Computed density, Fermi velocity and volume per atom of crystals of space group I4/mmm

This table gives the density, Fermi velocity and volume per atom of 11 crystals of space group I4/mmm. The values come from TPSS calculations run in VASP.

<table>
<tr><th>crystal</th><th>density (g/cm³)</th><th>mean Fermi velocity (×10⁵ m/s)</th><th>volume per atom (Å³)</th></tr>
<tr><td>VSi2</td><td>4.7</td><td>5.089</td><td>12.521</td></tr>
<tr><td>V2Al</td><td>5.1</td><td>2.770</td><td>13.965</td></tr>
<tr><td>Sn</td><td>7.3</td><td>15.076</td><td>26.939</td></tr>
<tr><td>V2In</td><td>7.6</td><td>3.417</td><td>15.783</td></tr>
<tr><td>CuSn2</td><td>7.9</td><td>9.980</td><td>21.207</td></tr>
<tr><td>MnGaNi2</td><td>8.5</td><td>4.972</td><td>11.762</td></tr>
<tr><td>TaGa3</td><td>10.4</td><td>3.727</td><td>15.580</td></tr>
<tr><td>Rh</td><td>12.1</td><td>5.295</td><td>14.147</td></tr>
<tr><td>Hf2Cd</td><td>12.2</td><td>3.585</td><td>21.337</td></tr>
<tr><td>TaNi3</td><td>12.3</td><td>4.395</td><td>12.053</td></tr>
<tr><td>Pt</td><td>20.9</td><td>6.414</td><td>15.496</td></tr>
</table>

The Fermi velocity varies without a clear pattern when the crystals are compared by density. The largest value of the density is 20.9 g/cm³, for Pt. The smallest is 4.7 g/cm³, for VSi2.